**Minimum direct gap and mean nearest-neighbour distance for films that contain phosphorus**

The table below lists the minimum direct gap and mean nearest-neighbour distance of 12 films that contain phosphorus, calculated with PBE in the unnamed code.

```
crystal             crystal structure                    film  minimum direct gap (eV)  mean nearest-neighbour distance (Å)
NaSnP(11-20)                   P6_3mc                   7.9 Å                     0.96                                 2.67
In6SbAs2P3(10-10)                P31m                   6.5 Å                     1.26                                 2.60
InTlP2(11-20)                     R3m                   8.5 Å                     0.78                                 2.58
In2AsP(11-20)                     R3m                   4.3 Å                     1.68                                 2.55
Ga2InAs2P(11-20)                 P3m1                   6.2 Å                     0.74                                 2.47
AlGaIn2P4(11-20)                 P3m1                   8.1 Å                     1.78                                 2.42
Ga5As4P(11-20)                    R3m                   4.0 Å                     1.80                                 2.39
In4As2PN(010)                      Cm                   8.3 Å                     0.79                                 2.38
Ga3InP4(11-20)                   P3m1                   7.9 Å                     1.84                                 2.37
GaP(110)                  zinc blende                   9.7 Å                     1.71                                 2.36
Ga2In2AsPN2(11-20)                  –   7 Å, P at the surface                     0.45                                 2.17
BP(110)                             –  11 Å, P at the surface                     1.10                                 1.94
```

In this set of crystals, the mean nearest-neighbour distance does not follow the minimum direct gap in any clear way. For mean nearest-neighbour distance, the extremes are NaSnP(11-20) with 2.67 Å and BP(110) with 1.94 Å.